## Results for crystals that contain tellurium: Poisson's ratio and shear modulus

In this table you will find 9 crystals that contain tellurium. I computed their Poisson's ratio and shear modulus with r2SCAN, running GPAW.

```
crystal       structure  Poisson's ratio  shear modulus (GPa)
Hg4TeSe3          P-43m            0.372                13.11
TlCuTe2           P-4m2            0.327                17.30
InAgTeSe     I2_12_12_1            0.360                13.85
Cd3TeS2            P3m1            0.362                15.85
HgCdTe2          P4/mmm            0.319                21.68
Hg3TeS2            P3m1            0.385                12.29
GeTe          rock salt            0.163                46.39
NaGa2TlTe4         I422            0.261                14.20
ZnTe        zinc blende            0.280                25.93
```

At one end of the range in shear modulus stands GeTe with 46.39 GPa, at the other Hg3TeS2 with 12.29 GPa. On the whole, crystals with a higher Poisson's ratio have a lower shear modulus, though the rule is not strict. Not every pair fits. For TlCuTe2 and NaGa2TlTe4 the Poisson's ratio is 0.327 and 0.261, the shear modulus 17.30 GPa and 14.20 GPa, so TlCuTe2 has the higher shear modulus in spite of its higher Poisson's ratio.